## Band gap, ionisation energy and electron affinity across films that contain indium

For 19 films that contain indium, the band gap, ionisation energy and electron affinity were calculated with PBE+D3(BJ). The calculations were run in CP2K, and the results are collected in the table below. The structures were not relaxed at the level used here. They were relaxed beforehand with PBE.

| crystal | crystal structure | film | band gap (eV) | ionisation energy (eV) | electron affinity (eV) |
|---|---|---|---|---|---|
| Li5Zn7In2P7(110) | – | 14 Å, In at the surface | 0.848 | 3.893 | 3.045 |
| AlIn4P5(100) | I-4 | 9.3 Å | 1.059 | 4.378 | 3.318 |
| GaInSbAs(11-20) | R3m | 6.6 Å | 0.228 | 4.708 | 4.481 |
| In2BAs3(11-20) | P3m1 | 8.1 Å | 0.622 | 4.732 | 4.111 |
| GaIn2SbAs2(11-20) | P3m1 | 4.4 Å | 1.294 | 5.000 | 3.706 |
| GaIn2AsP2(010) | Imm2 | 6.2 Å | 0.381 | 5.006 | 4.625 |
| In2BSb2P(11-20) | P3m1 | 4.2 Å | 1.176 | 5.009 | 3.834 |
| In4CdAs4S(11-20) | R3m | 6.5 Å | 0.737 | 5.036 | 4.299 |
| In2AsP(11-20) | R3m | 6.4 Å | 0.629 | 5.064 | 4.436 |
| GaInAsN(11-20) | P3m1 | 7.6 Å | 0.525 | 5.105 | 4.580 |
| Al2Ga2InAs5(010) | Cm | 6.2 Å | 0.410 | 5.125 | 4.716 |
| CuInS2(11-20) | P3m1 | 3.9 Å | 1.078 | 5.178 | 4.100 |
| AlInSbN(11-20) | R3m | 3.9 Å | 1.471 | 5.197 | 3.725 |
| InAs(11-20) | wurtzite | 4.4 Å | 1.831 | 5.200 | 3.369 |
| Al3In2As3P2(11-20) | R3m | 8.2 Å | 1.310 | 5.385 | 4.075 |
| GaIn4P5(11-20) | R3m | 4.2 Å | 1.910 | 5.636 | 3.726 |
| Al2InAs2P(100) | Imm2 | 4.1 Å | 1.939 | 5.675 | 3.736 |
| GaInO3(0001) | R-3 | 14.3 Å | 1.544 | 6.194 | 4.651 |
| AlInO3(11-20) | R3c | 5.2 Å | 1.473 | 6.487 | 5.013 |

Where the band gap is larger, the ionisation energy is mostly higher too. AlIn4P5(100) and Al2Ga2InAs5(010) run against this tendency. AlIn4P5(100) has the larger band gap (1.059 eV against 0.410 eV), yet its ionisation energy is lower (4.378 eV against 5.125 eV). The band gap hardly separates AlInSbN(11-20) (1.471 eV) from AlInO3(11-20) (1.473 eV). The ionisation energy does, with 5.197 eV against 6.487 eV.